## Crystals of space group P-3m1: maximum atomic spin moment, density of states near the Fermi level and degree of spin polarisation near the Fermi level

For 6 crystals of space group P-3m1, we calculated the maximum atomic spin moment, density of states near the Fermi level and degree of spin polarisation near the Fermi level with LDA, using FLEUR MaX-R8.1, and collect the results here. All crystal structures used here come from an earlier relaxation with rVV10. Mean atomic mass is set by the formula alone and is not a calculated quantity.

```
crystal    mean atomic mass (u)  max. spin moment of an atom (μB)  DOS within 0.2 eV of the Fermi level (states/eV per atom)  degree of spin polarisation (%)
Ga2CoS4                      47                             0.852                                                      0.258                               96
MnGa2S4                      46                             4.210                                                      0.280                               30
HfVS4                        60                             1.010                                                      0.339                               83
VSnS4                        50                             1.034                                                      0.398                               87
ReSnSe2S2                    88                             0.486                                                      0.733                               24
V2Ge2Te5                     98                             2.012                                                      0.915                               96
```

The 3 crystals that contain vanadium have a mean degree of spin polarisation near the Fermi level of 89 %, the others 50 %. For these crystals, knowing the degree of spin polarisation near the Fermi level says little about the maximum atomic spin moment.